The following table contains Poisson's ratio, band gap and formation energy for 7 crystals that contain selenium. The values were calculated with the unnamed code at the PBE+D3(BJ) level.

```
crystal,Poisson's ratio,band gap (eV),formation energy (eV/atom)
CdSe (wurtzite),0.377,0.6,-0.55
Al4Te2SeS (P3m1),0.250,0.9,-0.48
FeSe2 (Pa-3),0.183,0.0,-0.43
In4SeS3 (R3m),0.269,0.6,-0.56
NbSeSBr2 (Cm),0.253,1.0,-0.95
Ge2SnSe3S3 (P31m),0.255,0.3,-0.29
GeSnSe2S2 (Pm),0.254,0.3,-0.32
```

Of all entries, the Poisson's ratio is highest for CdSe (0.377) and lowest for FeSe2 (0.183). Within this set of crystals, the Poisson's ratio shows no evident dependence on the formation energy. A close match in the formation energy is found between CdSe and In4SeS3 (-0.55 eV/atom and -0.56 eV/atom). Their Poisson's ratios, 0.377 and 0.269, are clearly apart.

Whether each of these crystals can actually be made is not shown by such calculations, and some are known only on paper.